### Calculated effective electron mass and mean nearest-neighbour distance of crystals that contain aluminium

Each row gives the calculated effective electron mass and mean nearest-neighbour distance for one of 14 crystals that contain aluminium. The calculations used r2SCAN, run in VASP.

```
crystal	electron mass (mₑ)	mean nearest-neighbour distance (Å)
AlGa4Sb5 (Imm2)	0.04	2.658
AlIn3N4 (R-3m)	0.14	2.237
Al5AsP3N (R3m)	0.23	2.232
Sc5AlN6 (C2/m)	0.26	2.194
AlBP2 (P3m1)	0.41	2.088
La3AlO6 (Cmc2_1)	1.27	2.063
YAl5N6 (P2/m)	0.45	2.033
Sc2AlGaO6 (P-6m2)	0.58	1.940
AlInO3 (P6_3/mmc)	0.29	1.937
AlInO3 (Cm)	0.29	1.898
VAlO4 (Cmmm)	0.95	1.864
BaAlBO3F2 (P-62c)	0.46	1.729
LuAlSi2O7 (C2/c)	0.45	1.695
CsAlC2O6 (R-3)	0.74	1.524
```

Of all entries, La3AlO6 has the largest effective electron mass, at 1.27 mₑ. AlGa4Sb5 has the smallest, at 0.04 mₑ. Crystals with a larger mean nearest-neighbour distance tend to have a smaller effective electron mass. La3AlO6 and LuAlSi2O7 depart from this. La3AlO6 has the larger mean nearest-neighbour distance (2.063 Å against 1.695 Å), yet its effective electron mass is larger (1.27 mₑ against 0.45 mₑ). Another case concerns YAl5N6 and AlInO3 (Cm). The mean nearest-neighbour distance is larger for YAl5N6 (2.033 Å versus 1.898 Å), and yet the effective electron mass of YAl5N6 (0.45 mₑ) is larger than that of AlInO3 (Cm) (0.29 mₑ). La3AlO6 and YAl5N6 are close in mean nearest-neighbour distance, at 2.063 Å and 2.033 Å, yet well apart in effective electron mass, at 1.27 mₑ and 0.45 mₑ.

Whether each of these crystals can be synthesised is not established by such calculations. Some of them exist only on paper.